Mean nearest-neighbour distance and formation energy in a set of crystals of space group P6/mmm

Here we look at 9 crystals of space group P6/mmm. Their mean nearest-neighbour distance and formation energy were calculated with WC in GPAW 26.7.0 and are given in the table.

| crystal | mean nearest-neighbour distance (Å) | formation energy (eV/atom) |
|---|---|---|
| CaPt5 | 2.7382 | −0.5021 |
| CaPd5 | 2.7177 | −0.3447 |
| CaCu5 | 2.5504 | −0.1188 |
| ZrCo6Ge6 | 2.4346 | −0.4074 |
| ZrCo6Si6 | 2.3581 | −0.6577 |
| LaH2F | 2.3515 | −1.6353 |
| ScB2 | 2.0397 | −0.8944 |
| TiB2 | 1.9500 | −1.1035 |
| VB2 | 1.9113 | −0.7634 |

Crystals with a higher formation energy mostly have a larger mean nearest-neighbour distance as well. The tendency does not hold everywhere. Compare VB2 and LaH2F: the formation energy is −0.7634 eV/atom for VB2 and −1.6353 eV/atom for LaH2F, while the mean nearest-neighbour distance is 1.9113 Å for VB2 and 2.3515 Å for LaH2F, so the mean nearest-neighbour distance of VB2 is smaller.

We find a further case in CaCu5 and CaPt5. With −0.1188 eV/atom, the formation energy of CaCu5 is higher than the −0.5021 eV/atom of CaPt5, yet the mean nearest-neighbour distance of CaCu5, 2.5504 Å, is smaller than that of CaPt5, 2.7382 Å. The mean nearest-neighbour distance spans from 1.9113 Å for VB2 to 2.7382 Å for CaPt5.